# Table of crystals of four elements with their effective hole mass and formation energy

For 16 crystals of four elements, the table gives the effective hole mass and formation energy that PBEsol calculations in VASP yield.

```
crystal,structure,hole mass (mₑ),formation energy (eV/atom)
ZnAlInSe4,I-4,0.305,-0.677
KAgSb2S4,C2,0.364,-0.424
LaInTeO,R3m,0.393,-1.730
Sc2Al2GaN5,R3m,0.718,-1.320
LiAgSe3C,Cc,0.767,0.012
TiSnP2N6,Imm2,0.876,-0.523
Li2YBiS4,C2/m,0.910,-1.342
Li4SiCS6,C2,0.959,-0.720
BaZrPb2O7,Imma,0.988,-1.916
TaCoSn2O6,Fm-3m,1.043,-1.671
La2MgHfO6,R-3,1.067,-3.461
Sc2AlGaO6,P-6m2,1.129,-3.087
Sr2GaSbO6,P4/mbm,1.338,-2.332
LaV2BiO8,I-4m2,1.545,-2.581
HfSiGe2O8,P2/m,1.625,-2.428
Ca2ZrPtO6,C2/m,2.713,-2.523
```

The effective hole mass ranges from 0.305 mₑ for ZnAlInSe4 to 2.713 mₑ for Ca2ZrPtO6. The effective hole mass and the formation energy tend to move in opposite directions: a larger effective hole mass usually comes with a lower formation energy. The tendency does not hold for Li4SiCS6 and LaInTeO. Although Li4SiCS6 has a larger effective hole mass (0.959 mₑ against 0.393 mₑ), its formation energy is higher than that of LaInTeO (-0.720 eV/atom against -1.730 eV/atom). Compare HfSiGe2O8 with La2MgHfO6 as well. Here the larger effective hole mass belongs to HfSiGe2O8 (1.625 mₑ, while La2MgHfO6 has 1.067 mₑ), and still HfSiGe2O8 shows a higher formation energy, namely -2.428 eV/atom against -3.461 eV/atom. Splitting the table, we find a mean effective hole mass of 1.316 mₑ for the 9 crystals that contain oxygen and of 0.700 mₑ for all others.